# Films with (11-20) faces that contain tin: ionisation energy and minimum direct gap

Below are the ionisation energy and minimum direct gap of 10 films with (11-20) faces that contain tin, as calculated using r2SCAN in VASP. The geometries used here are those obtained from an earlier relaxation with PBEsol.

\begin{tabular}{lrrrr}
\hline
crystal & crystal structure & film & ionisation energy (eV) & minimum direct gap (eV) \\
\hline
GeSn4Te5(11-20) & R-3m & 4.4 Å & 4.51 & 0.74 \\
ZnSnBi2(11-20) & R3m & 4.6 Å & 4.54 & 0.75 \\
Sn2TeSe(11-20) & R-3m & 8.7 Å & 4.63 & 0.79 \\
SnPbTe2(11-20) & R-3m & 9.0 Å & 4.67 & 0.87 \\
SnPbSeS(11-20) & P3m1 & 6.2 Å & 4.94 & 1.08 \\
Hg5Ge3Sn2S5(11-20) & – & 9 Å, Sn at the surface & 4.69 & 1.15 \\
Sn2PbSe3(11-20) & P-3m1 & 4.2 Å & 4.88 & 1.64 \\
Si2GeSn(11-20) & R3m & 6.1 Å, H-capped & 4.90 & 1.66 \\
Ge2Sn(11-20) & P-3m1 & 6.3 Å, H-capped & 4.78 & 1.68 \\
SnC(11-20) & wurtzite & 10.7 Å, H-capped & 4.71 & 2.22 \\
\hline
\end{tabular}

Of the crystals listed, SnC(11-20) has the largest minimum direct gap (2.22 eV) and GeSn4Te5(11-20) the smallest (0.74 eV). Crystals whose ionisation energy is higher mostly show a larger minimum direct gap as well.

SnPbSeS(11-20) and SnC(11-20) are an exception: the ionisation energy of SnPbSeS(11-20) is higher (4.94 eV against 4.71 eV), but its minimum direct gap of 1.08 eV is smaller than that of SnC(11-20) (2.22 eV). Splitting the table, the 3 crystals that contain tellurium give a mean minimum direct gap of 0.80 eV and the others 1.45 eV.